**Table of crystals that contain oxygen with computed effective electron mass, volume per atom and band gap**

The table below lists effective electron mass, volume per atom and band gap for 12 crystals that contain oxygen, all calculated with r2SCAN in the unnamed plane-wave code.

```
crystal    structure  electron mass (mₑ)  volume per atom (Å³)  band gap (eV)
In2Sn3O6      I4/mmm                0.36                  15.6          0.405
Al2Cu2SO3         Pm                0.54                  11.2          0.425
K2PbO3          Cmcm                0.49                  18.8          1.658
Ti4SN4O           Cm                1.00                  16.7          2.097
ScAlBi2O6         R3                1.11                  13.1          2.150
BaBiAsO6        P312                0.50                  15.5          2.214
KBi4IO6       P6/mmm                0.35                  25.8          2.486
NaLuTi2O6       Amm2                1.62                  11.5          2.850
Sr3V2O8         R-3m                2.19                  14.1          4.102
Y2SiSnO7          Cm                0.52                  14.3          4.424
Si2GeO6         C222                0.53                  14.5          5.419
SiCO4         C222_1                0.55                  10.1          7.418
```

For most of these crystals, a larger volume per atom goes along with a smaller effective electron mass. Look at Ti4SN4O and Y2SiSnO7 to see that the rule is not strict: Ti4SN4O has a larger volume per atom (16.7 Å³ against 14.3 Å³), but a larger effective electron mass (1.00 mₑ against 0.52 mₑ).

A further counterexample: Sr3V2O8 has a larger volume per atom than SiCO4, 14.1 Å³ compared with 10.1 Å³, and still its effective electron mass (2.19 mₑ) is larger than that of SiCO4 (0.55 mₑ). Sr3V2O8 and Y2SiSnO7 have nearly the same volume per atom (14.1 Å³ and 14.3 Å³), but clearly different effective electron masses: 2.19 mₑ against 0.52 mₑ.